Table of surface energy and band gap for films with (100) faces

We calculated the surface energy and band gap of 16 films with (100) faces. The method was PBE, and the program was GPAW with local orbitals.

```
crystal         crystal structure    film  surface energy (J/m²)  band gap (eV)
FeCl2(100)                 rutile   5.9 Å                   0.24          0.000
NaLiC2(100)                  Imm2   8.1 Å                   0.30          3.722
GaIn2Sb3(100)               I-4m2   4.6 Å                   0.34          0.821
AlGa2Sb3(100)                Imm2   4.4 Å                   0.42          1.150
Ga5Sb4As(100)                Imm2   6.5 Å                   0.51          0.222
MgZnF4(100)                  Cmmm   6.7 Å                   0.61          4.191
AlIn2AsP2(100)               Imm2   6.2 Å                   0.70          0.717
Al2O3(100)                   C2/m  11.6 Å                   0.72          4.247
BaS2(100)                    Cmmm   8.6 Å                   0.78          0.950
LiBeP(100)                 P4/nmm   9.0 Å                   0.82          1.620
AgAu5(100)                   C2/m  14.3 Å                   0.87          0.000
ZrO2(100)                P4_2/nmc   3.6 Å                   0.95          3.426
SiO2(100)                  rutile  10.6 Å                   1.15          4.454
Al2Cu(100)                 I4/mcm  15.2 Å                   1.33          0.000
CaPbB4C4(100)                I422  10.8 Å                   2.06          0.591
IrSi(100)                    Pnma  13.9 Å                   2.59          0.000
```

The surface energy is highest for IrSi(100) (2.59 J/m²) and lowest for FeCl2(100) (0.24 J/m²). We see no clear link between the band gap and the surface energy in these data. Of the crystals here, 3 contain gallium. For them the mean surface energy is 0.42 J/m², against 1.01 J/m² for the others.